This table holds calculated electron affinity and band gap for 8 films that contain oxygen, obtained with HSE06 in VASP. Before these calculations, the crystal structures were relaxed with PBE.

| crystal | crystal structure | film | electron affinity (eV) | band gap (eV) |
|---|---|---|---|---|
| LaLuO3(11-20) | P3m1 | 3.8 Å | 1.372 | 4.1 |
| YTaO4(100) | I-4m2 | 8.0 Å | 2.613 | 5.0 |
| ZrHfO4(100) | Cmmm | 10.3 Å | 3.868 | 4.2 |
| TiO2(101) | rutile | 5.0 Å | 3.999 | 4.0 |
| Ag2O(111) | Pn-3m | 8.3 Å | 4.354 | 1.5 |
| ZnO(110) | rock salt | 10.7 Å | 4.768 | 1.3 |
| CdO(110) | zinc blende | 7.3 Å | 4.853 | 1.8 |
| SiGeO4(010) | Cmmm | 12.4 Å | 5.233 | 3.8 |

Crystals with a larger band gap mostly had a smaller electron affinity. SiGeO4(010) and Ag2O(111) went against this. SiGeO4(010) had the larger band gap, 3.8 eV against 1.5 eV, but its electron affinity, 5.233 eV, was larger than the 4.354 eV of Ag2O(111). Of all entries, the band gap was largest for YTaO4(100) (5.0 eV) and smallest for ZnO(110) (1.3 eV).